**Computed mean nearest-neighbour distance, Poisson's ratio and Debye temperature for a set of crystals that contain gallium**

We calculated the mean nearest-neighbour distance, Poisson's ratio and Debye temperature of 11 crystals that contain gallium with PET-MAD-S 1.6 as implemented in UPET, and the values are collected in the table.

```
crystal,structure,mean nearest-neighbour distance (Å),Poisson's ratio,elastic Debye temperature (K)
GaN,rock salt,2.1096,0.2545,704.24
Al2GaP3,Imm2,2.3667,0.2488,489.44
Y3ScGa2N6,Cm,2.0637,0.3472,410.33
Ga2AsP,P3m1,2.3879,0.2386,364.78
Ga2InSbP2,Imm2,2.4455,0.2674,299.75
Ga4InSb3P2,Imm2,2.4818,0.2527,280.76
AlGaInBSb4,Cm,2.5050,0.2594,264.14
Ga2TeS2,I4_1md,2.3516,0.2091,257.44
GaIn4Sb2P3,R3m,2.5832,0.2955,243.90
GaIn3Sb3P,R3m,2.5936,0.2901,220.04
La3GaIn2Pt3,Amm2,2.8760,0.3131,215.53
```

The mean nearest-neighbour distance tended to be smaller where the Debye temperature was higher, with some exceptions. An exception was Ga2InSbP2, whose Debye temperature of 299.75 K exceeded the 257.44 K of Ga2TeS2, while its mean nearest-neighbour distance of 2.4455 Å was larger than the 2.3516 Å of Ga2TeS2. With 2.8760 Å, La3GaIn2Pt3 showed the largest mean nearest-neighbour distance of all entries. At the other end, the mean nearest-neighbour distance of Y3ScGa2N6 was 2.0637 Å.